# Table of volume per atom, minimum optical phonon frequency and maximum zone-centre phonon frequency without LO shift, crystals that contain iodine

The table lists volume per atom, minimum optical phonon frequency and maximum zone-centre phonon frequency without LO shift for 20 crystals that contain iodine. All values were calculated with PBE+D3(BJ) in Quantum ESPRESSO.

| crystal | structure | volume per atom (Å³) | min. optical phonon at Γ (cm⁻¹) | max. phonon at Γ, no LO shift (cm⁻¹) |
|---|---|---|---|---|
| AgIO4 | I-42m | 16.17 | 74.5 | 764.20 |
| BaI2 | CdI2 type | 50.14 | 69.2 | 98.36 |
| SrHI | P4/nmm | 24.87 | 68.5 | 882.43 |
| PbI2 | CdI2 type | 41.52 | 62.5 | 110.42 |
| CdI2 | R-3m | 35.55 | 51.7 | 130.39 |
| AlIO | Pmmn | 19.12 | 49.6 | 704.51 |
| Mg2AsI | R3m | 30.70 | 40.4 | 348.44 |
| BeIBr | Ima2 | 30.10 | 39.0 | 548.10 |
| AgI | P4/nmm | 30.09 | 37.0 | 122.68 |
| SbI3 | P-31m | 40.39 | 35.9 | 168.84 |
| BaI2 | P-62m | 40.78 | 34.1 | 110.10 |
| Mg2SbI | R3m | 34.91 | 33.7 | 299.94 |
| BaI2 | Pnma | 41.14 | 26.1 | 108.76 |
| ZnCdI2Br2 | Pmm2 | 34.08 | 24.0 | 211.36 |
| Sb2Te2ICl | P3m1 | 32.79 | 23.0 | 199.62 |
| Sn2I3Br | P3m1 | 38.52 | 17.6 | 154.05 |
| CdI2 | P6_3mc | 35.51 | 16.6 | 144.23 |
| HgI2 | P4_2/nmc | 40.03 | 14.2 | 131.16 |
| In2SbI | P6_3mc | 40.11 | 12.1 | 181.58 |
| Au2ICl | P4mm | 25.19 | -95.2 | 180.17 |

Sorted by maximum zone-centre phonon frequency without LO shift, the crystals show a mostly falling volume per atom. A crystal with a higher maximum zone-centre phonon frequency without LO shift usually has a smaller volume per atom. In2SbI does not follow this. Its maximum zone-centre phonon frequency without LO shift is higher than that of AgI, 181.58 cm⁻¹ against 122.68 cm⁻¹. Yet its volume per atom is larger: 40.11 Å³ against 30.09 Å³.

SbI3 and CdI2 (R-3m) likewise do not follow the tendency. For SbI3, the maximum zone-centre phonon frequency without LO shift is 168.84 cm⁻¹. For CdI2 (R-3m), it is 130.39 cm⁻¹. The volume per atom is 40.39 Å³ for SbI3 and 35.55 Å³ for CdI2 (R-3m). So SbI3 has the higher maximum zone-centre phonon frequency without LO shift, but its volume per atom is larger. In2SbI and Au2ICl have nearly the same maximum zone-centre phonon frequency without LO shift, 181.58 cm⁻¹ and 180.17 cm⁻¹. Their volume per atom differs clearly: 40.11 Å³ against 25.19 Å³. The mean volume per atom is 44.02 Å³ for the 3 crystals that contain barium. It is 32.33 Å³ for the rest. Phonon frequencies are listed in the table. A negative value marks an imaginary frequency. An imaginary frequency means that the structure is not stable in this form.